Below are 6 point defects in crystals that contain selenium with their change in volume per atom and maximum atomic spin moment. Every value comes from a PBE+D3(BJ) calculation in the unnamed plane-wave code.

```
crystal	crystal structure	defect	change in volume (%)	max. spin moment of an atom (μB)
W4SeS7	P3m1	Fe-doped, cell of 48 atoms	-0.2	1.75
Ti2VSe2S4	P3m1	I-doped, cell of 36 atoms	2.7	1.03
VWSe2S2	P3m1	Sb-doped, cell of 24 atoms	4.1	0.62
Bi2SeO5	Aem2	Zn-doped, cell of 32 atoms	-1.7	0.13
WMo3Se3S5	Pm	Fe-doped, cell of 24 atoms	-0.5	1.75
VWSeS3	P3m1	Cr-doped, cell of 24 atoms	-0.9	0.96
```

In this table, the maximum atomic spin moment and the change in volume per atom show no clear relation. For the change in volume per atom, the mean is 2.0 % over the 3 crystals that contain vanadium and -0.8 % over all others. Of all entries, Sb-doped VWSe2S2 shows the largest change in volume per atom and Zn-doped Bi2SeO5 the smallest change in volume per atom.